### Formation energy and mean nearest-neighbour distance of crystals that contain niobium

Listed below are 15 crystals that contain niobium together with their formation energy and mean nearest-neighbour distance. These values were obtained from calculations with LDA performed in SIESTA 5.4.2.

```
crystal            formation energy (eV/atom)  mean nearest-neighbour distance (Å)
BaZrNbSnO6 (P4mm)                       −3.05                                2.179
Nb3Ru (Fm-3m)                           −0.21                                2.751
TiNb2CN2 (P3m1)                         −1.51                                2.156
Nb6AlSb (Pm-3)                          −0.23                                2.610
Sr2NbAlO6 (Fm-3m)                       −3.53                                2.065
ScNbSi2O8 (I-4m2)                       −3.33                                1.692
Nb4TeSe4S3 (Cm)                         −0.99                                2.516
NbCu (WC type)                           0.26                                2.702
Nb4CN3 (Cmmm)                           −1.39                                2.170
Nb2WMoSi8 (Cmm2)                        −0.53                                2.614
Hf2NbVO8 (Cmm2)                         −3.42                                1.983
TiTaNbN3 (C2/c)                         −1.90                                2.115
NbCrS4 (Cmmm)                           −0.94                                2.298
TaNbC2 (C2/m)                           −0.71                                2.207
NbCrC (P2/m)                            −0.30                                2.004
```

The mean nearest-neighbour distance ranged from 1.692 Å for ScNbSi2O8 to 2.751 Å for Nb3Ru. In most cases, a higher formation energy was accompanied by a larger mean nearest-neighbour distance. An exception to this tendency was NbCrC: its formation energy was higher than that of BaZrNbSnO6 (−0.30 eV/atom against −3.05 eV/atom), yet its mean nearest-neighbour distance was smaller (2.004 Å against 2.179 Å).